**Table of ionisation energy, electron affinity and band gap for sheets that contain sulfur**

For 10 sheets that contain sulfur we computed the ionisation energy, electron affinity and band gap with MS2 in GPAW, and the results are collected in the table. The crystal structures were relaxed beforehand with PBE+D3(BJ), a different method from the one used for these values.

| crystal | form | ionisation energy (eV) | electron affinity (eV) | band gap (eV) |
|---|---|---|---|---|
| Sb2S3 | 2 layers | 5.657 | 5.10 | 0.6 |
| PtS2 | 2 layers | 5.709 | 4.68 | 1.0 |
| WS2 | single layer | 5.838 | 3.87 | 2.0 |
| GaInSeS | 3 layers | 5.860 | 4.58 | 1.3 |
| MoS2 | turned 180°, S over S | 5.877 | 4.32 | 1.6 |
| HfSeS | 4 layers | 5.968 | 5.34 | 0.6 |
| WMoS4 | single layer | 5.974 | 4.16 | 1.8 |
| InS | turned 180°, S over S | 6.387 | 4.51 | 1.9 |
| HfS2 | 5 layers | 6.474 | 5.28 | 1.2 |
| SnS2 | turned 180°, S over S | 7.025 | 5.17 | 1.9 |

There is a tendency in the table: a larger electron affinity mostly comes with a smaller band gap. Compare SnS2 with GaInSeS. Although SnS2 has a larger electron affinity (5.17 eV versus 4.58 eV), its band gap is larger (1.9 eV versus 1.3 eV).